Calculated density, formation energy and volume per atom of crystals that contain gallium

This table holds density, formation energy and volume per atom for 9 crystals that contain gallium. The calculations used SevenNet-l3i5 as implemented in SevenNet.

```
crystal     structure  density (g/cm³)  formation energy (eV/atom)  volume per atom (Å³)
Al2GaInO6          R3             5.50                       -2.30                  10.1
MgGa4CdO8       F-43m             5.65                       -1.87                  11.4
ScGa2InN4       P-42m             5.48                       -0.60                  13.4
Ga2Ni3Sn2          Cm             7.98                       -0.28                  16.4
Ga2InAu2     P6_3/mmc            10.13                       -0.25                  21.3
Ga4As3P           R3m             4.84                       -0.36                  22.9
GaAlAs2            Cm             4.30                       -0.43                  23.8
AlGa2InAs4         Cm             4.79                       -0.35                  25.2
GaAlSb2         P-4m2             4.72                       -0.15                  29.9
```

The largest volume per atom is found for GaAlSb2 (29.9 Å³), the smallest volume per atom for Al2GaInO6 (10.1 Å³). Crystals with a higher formation energy mostly have a larger volume per atom as well.

Ga2Ni3Sn2 is an exception. Its formation energy is higher than that of GaAlAs2 (-0.28 eV/atom against -0.43 eV/atom), but its volume per atom is smaller (16.4 Å³ against 23.8 Å³). For the 3 crystals that contain arsenic, the volume per atom averages 24.0 Å³. The remaining crystals average 17.1 Å³.